### Values of volume per atom and density for a set of crystals of two elements

For 10 crystals of two elements, I calculated the volume per atom and density with r2SCAN in VASP, and the results are in the table below. As for the mean atomic mass, that is taken from the formula rather than calculated.

```
crystal    structure  mean atomic mass (u)  volume per atom (Å³)  density (g/cm³)
Ta3Ga     Cu3Au type                153.14                 17.31            14.69
HfRu       CsCl type                139.78                 16.83            13.79
Ag3Au     Cu3Au type                130.15                 17.49            12.36
TaO      zinc blende                 98.47                 13.59            12.03
SiSn2         P6/mmm                 88.50                 23.86             6.16
Si3Sn          P-4m2                 50.74                 23.39             3.60
SbS4           I-42m                 50.00                 23.67             3.51
KBr        CsCl type                 59.50                 31.44             3.14
CdCl5           C2/c                 48.28                 29.83             2.69
KCl      zinc blende                 37.27                 43.14             1.44
```

KCl has the largest volume per atom in the table, at 43.14 Å³, and TaO the smallest, at 13.59 Å³. Crystals with a larger volume per atom mostly have a lower density, though not in every case. Against this, Ta3Ga has a larger volume per atom than TaO (17.31 Å³ against 13.59 Å³), while its density is higher: 14.69 g/cm³ against 12.03 g/cm³. It may look odd that Ta3Ga is denser than TaO when its volume per atom is larger. Its atoms are simply heavier, with a mean mass of 153.14 u against 98.47 u, and density is that mass divided by the volume per atom.